Below are 10 crystals with the zinc-blende structure. Their volume per atom, Poisson's ratio and elastic constant C12 come from rev-vdW-DF2 calculations carried out in CP2K 2026.2.

```
crystal  volume per atom (Å³)  Poisson's ratio  C12 (GPa)
BP                      11.65            0.125         74
GaN                     11.80            0.256        134
SnC                     16.70            0.201         77
CuCl                    19.61            0.444         52
AlAs                    23.49            0.251         49
GaAs                    23.82            0.239         42
InAs                    29.64            0.294         39
GeSn                    30.33            0.243         30
CdTe                    36.20            0.353         32
InSb                    36.60            0.297         29
```

The highest elastic constant C12 belongs to GaN, at 134 GPa. The lowest belongs to InSb, at 29 GPa. Crystals with a higher elastic constant C12 mostly have a smaller volume per atom. The tendency does not hold for GaN and BP. Although GaN has the higher elastic constant C12, 134 GPa compared with 74 GPa, its volume per atom of 11.80 Å³ is larger than the 11.65 Å³ of BP. One element descends its group in the series AlAs 49 GPa, GaAs 42 GPa, InAs 39 GPa, and the elastic constant C12 becomes smaller at each step.